**Calculated gap between filled and empty levels and substitution energy of sulfur-doped crystals**

This table lists the gap between filled and empty levels and substitution energy of 11 sulfur-doped crystals, calculated with HSE06 in the unnamed plane-wave code.

| crystal | crystal structure | defect | gap between filled and empty levels (eV) | substitution energy (eV) |
|---|---|---|---|---|
| Ga2In5As5P2 | R3m | S-doped, cell of 42 atoms | 0.00 | 0.25 |
| Ba3SnO | Pm-3m | S-doped, cell of 40 atoms | 0.00 | 1.80 |
| Bi2SeO2 | I4/mmm | S-doped, cell of 25 atoms | 1.24 | 0.13 |
| Mg2GaCuSe4 | I-42m | S-doped, cell of 40 atoms | 2.26 | -0.23 |
| BeTe | zinc blende | S-doped, cell of 54 atoms | 2.73 | -0.74 |
| SrTiO3 | I4/mcm | S-doped, cell of 40 atoms | 2.90 | 4.37 |
| InAgSe2O8 | C2/m | S-doped, cell of 48 atoms | 2.98 | 1.50 |
| BaTiO3 | Amm2 | S-doped, cell of 40 atoms | 3.48 | 3.84 |
| YGaO3 | Pnma | S-doped, cell of 40 atoms | 4.89 | 4.51 |
| Li7TaO6 | R3 | S-doped, cell of 56 atoms | 5.12 | 3.21 |
| Ca2SiO4 | I4/mmm | S-doped, cell of 35 atoms | 5.32 | 6.34 |

On the whole, a higher substitution energy goes along with a larger gap between filled and empty levels in this table. Not every pair fits. The substitution energy of S-doped Ba3SnO is higher than that of S-doped BeTe (1.80 eV against -0.74 eV), and still the gap between filled and empty levels of S-doped Ba3SnO is smaller (0.00 eV against 2.73 eV). The same happens with S-doped Ga2In5As5P2 and S-doped Mg2GaCuSe4: S-doped Ga2In5As5P2 has the higher substitution energy, 0.25 eV versus -0.23 eV, while its gap between filled and empty levels is smaller, 0.00 eV versus 2.26 eV. Defects are treated as neutral here, and the energies are for atoms exchanged with the pure elements.